## Calculated volume per atom and Debye temperature of crystals of four elements

Calculated values of the volume per atom and Debye temperature are reported here for 9 crystals of four elements. All calculations used LDA as implemented in CP2K.

| crystal | structure | volume per atom (Å³) | elastic Debye temperature (K) |
|---|---|---|---|
| B4SbAsP2 | Pmm2 | 13.174 | 738 |
| AlB2AsP2 | I-4m2 | 14.621 | 698 |
| AlGaPN | R3m | 15.091 | 516 |
| Si4GeSnC2 | I-4 | 15.332 | 601 |
| AlGa2InS6 | R3 | 18.304 | 358 |
| Al2InAs2P | I-4m2 | 23.100 | 353 |
| AlGa2SbAs2 | P3m1 | 24.133 | 316 |
| HgGeTeSe | P4/mmm | 24.134 | 216 |
| GeAs2Te3S | R3m | 24.486 | 243 |

The largest volume per atom in the table belongs to GeAs2Te3S (24.486 Å³). The smallest belongs to B4SbAsP2 (13.174 Å³). Crystals with a higher Debye temperature tend to have a smaller volume per atom. The tendency does not hold for Si4GeSnC2 compared with AlGaPN. Although the Debye temperature of Si4GeSnC2 is higher, 601 K as opposed to 516 K, its volume per atom of 15.332 Å³ is larger than the 15.091 Å³ of AlGaPN. AlGa2InS6 (Debye temperature 358 K, volume per atom 18.304 Å³) and Al2InAs2P (Debye temperature 353 K, volume per atom 23.100 Å³) are nearly matched in the first property and distinct in the second.

Densities from LDA are usually slightly too high, because the calculated volumes are somewhat smaller than those measured.